The table lists the elastic constant C12, minimum optical phonon frequency and elastic constant C11 of 11 crystals of space group R-3m, calculated with r2SCAN in VASP 6.6.1.

| crystal | C12 (GPa) | min. optical phonon at Γ (cm⁻¹) | C11 (GPa) |
|---|---|---|---|
| InBiTe2 | 15.6 | 39.0 | 68 |
| ScInTe2 | 17.6 | 48.4 | 66 |
| SiSn | 36.8 | 57.0 | 84 |
| CaHgO2 | 38.9 | 115.5 | 98 |
| AgHF2 | 43.3 | 114.9 | 44 |
| SiGe | 44.0 | 83.8 | 178 |
| CdHgO2 | 56.9 | 85.0 | 104 |
| CuScO2 | 72.6 | 139.7 | 222 |
| InAgO2 | 75.4 | 81.6 | 181 |
| AlCuO2 | 81.4 | 160.1 | 324 |
| ScInN2 | 114.5 | 136.4 | 395 |

ScInN2 has the highest elastic constant C11 in the table, 395 GPa, and AgHF2 has the lowest elastic constant C11, 44 GPa. Compared pair by pair, the crystal whose elastic constant C12 is higher usually has the higher elastic constant C11 too. AgHF2 and InBiTe2 go against this tendency. AgHF2 has the higher elastic constant C12 (43.3 GPa against 15.6 GPa), yet its elastic constant C11 is lower: 44 GPa against 68 GPa.